Listed here are band gap, electron affinity and ionisation energy for 12 films with (11-20) faces. They were obtained from calculations with GPAW 26.7.0 at the PBE+D3(BJ) level. Geometry relaxation had been carried out with PBE and was not repeated here.

| crystal | crystal structure | film | band gap (eV) | electron affinity (eV) | ionisation energy (eV) |
|---|---|---|---|---|---|
| InCuO2(11-20) | P3m1 | 3.5 Å | 0.851 | 4.03 | 4.88 |
| CdTe(11-20) | wurtzite | 7.0 Å | 1.821 | 3.64 | 5.46 |
| ZnSiN2(11-20) | R-3m | 7.1 Å | 0.177 | 4.40 | 4.58 |
| Mg2SeS(11-20) | P3m1 | 4.1 Å | 3.010 | 3.21 | 6.22 |
| MgCd2Te3(11-20) | P3m1 | 4.6 Å | 2.407 | 3.14 | 5.55 |
| ZnBeTeS(11-20) | R3m | 7.8 Å | 2.268 | 3.04 | 5.30 |
| AlGa2SbAs2(11-20) | P3m1 | 4.2 Å | 1.520 | 3.54 | 5.06 |
| MgZnSe2(11-20) | P3m1 | 6.2 Å | 2.466 | 3.54 | 6.01 |
| ZnCdO2(11-20) | P3m1 | 3.4 Å | 1.528 | 4.34 | 5.87 |
| CaClF(11-20) | P6_3/mmc | 3.9 Å | 5.333 | 2.75 | 8.08 |
| CaCd2As2(11-20) | P-3m1 | 8.9 Å | 0.386 | 3.87 | 4.26 |
| GaBAs2(11-20) | R3m | 3.7 Å | 1.401 | 3.86 | 5.26 |

- Of the crystals listed, ZnSiN2(11-20) has the largest electron affinity, at 4.40 eV, and CaClF(11-20) the smallest, at 2.75 eV.
- Crystals with a larger band gap tend to have a smaller electron affinity, though not in every case.
- The tendency does not hold for Mg2SeS(11-20) compared with ZnBeTeS(11-20). With a larger band gap (3.010 eV, against 2.268 eV for ZnBeTeS(11-20)), Mg2SeS(11-20) has a larger electron affinity, 3.21 eV against 3.04 eV.
- The mean electron affinity is 3.27 eV over the 3 crystals that contain tellurium and 3.73 eV over all other entries.
- AlGa2SbAs2(11-20) (band gap 1.520 eV) and ZnCdO2(11-20) (band gap 1.528 eV) are nearly matched in band gap. Their electron affinities, 3.54 eV and 4.34 eV, are not.